Computed Young's modulus, lattice parameter b and lattice parameter a of selected crystals of space group Pc that contain oxygen

For 7 crystals of space group Pc that contain oxygen, the Young's modulus, lattice parameter b and lattice parameter a were calculated with UPET at the PET-MAD-S 1.6 level. The results are given in the table.

| crystal | Young's modulus (GPa) | b (Å) | a (Å) |
|---|---|---|---|
| WPbO5 | 131.8 | 3.9013 | 3.74 |
| WSnO5 | 121.2 | 3.8256 | 3.77 |
| HfWO5 | 130.6 | 3.8531 | 3.84 |
| HfWO4 | 240.2 | 5.0384 | 4.98 |
| ZrWO4 | 216.7 | 5.0641 | 4.98 |
| ZrWN2O2 | 241.0 | 5.0976 | 5.03 |
| HfNbO4 | 249.3 | 5.1330 | 5.07 |

The Young's modulus ranges from 121.2 GPa for WSnO5 to 249.3 GPa for HfNbO4. Crystals with a larger lattice parameter b tend to have a higher Young's modulus as well. ZrWO4 goes against this: its lattice parameter b is larger than that of HfWO4 (5.0641 Å against 5.0384 Å), yet its Young's modulus is lower (216.7 GPa against 240.2 GPa).